The following 12 crystals of space group P3m1 that contain phosphorus were calculated with rSCAN in GPAW 26.7.0, and the table reports their lattice parameter a and band gap.

| crystal | a (Å) | band gap (eV) |
|---|---|---|
| AlBPN | 3.16 | 1.609 |
| AlInP2 | 4.01 | 1.783 |
| Al2GaP3 | 3.87 | 1.889 |
| In6SbAs2P3 | 4.28 | 0.000 |
| AlBSbP | 3.76 | 0.887 |
| Al6SbAs2P3 | 3.99 | 0.674 |
| Ga3P2N | 3.66 | 0.000 |
| GaBSbP | 3.76 | 0.862 |
| Al2GaAs2P | 3.97 | 1.720 |
| Zn2PI | 4.05 | 1.208 |
| GaIn2AsP2 | 4.12 | 0.420 |
| In3P2N | 3.96 | 0.000 |

For Al6SbAs2P3 the lattice parameter a is 3.99 Å and the band gap 0.674 eV. For Al2GaAs2P the values are 3.97 Å and 1.720 eV, so only the band gap differs appreciably. In this set of crystals, the band gap shows no clear dependence on the lattice parameter a. Of the crystals in the table, 6 contain aluminium. Their mean band gap is 1.427 eV, while that of the rest is 0.415 eV.